### Crystals that contain oxygen: density and minimum optical phonon frequency

For 6 crystals that contain oxygen, the density and minimum optical phonon frequency were obtained from non-SCC DFTB calculations carried out with DFTB+ 25.1, and the results are collected in the following table.

| crystal | density (g/cm³) | min. optical phonon at Γ (cm⁻¹) |
|---|---|---|
| SiO2 (Pa-3) | 4.8 | 371.1 |
| SiO2 (rutile) | 4.4 | 209.6 |
| SiO2 (P3_121) | 2.7 | 110.8 |
| SiO2 (P3_221) | 2.7 | 110.8 |
| SiO2 (Fd-3m) | 2.1 | −103.1 |
| SiO2 (P6_3/mmc) | 2.1 | −104.7 |

At the upper end of the range of minimum optical phonon frequencies stands SiO2 (Pa-3) with 371.1 cm⁻¹, and at the lower end SiO2 (P6_3/mmc) with −104.7 cm⁻¹. A higher density is usually accompanied by a higher minimum optical phonon frequency in this table.

Imaginary frequencies are listed in the table as negative numbers by convention, and their presence shows that the structure, as considered here, is not stable.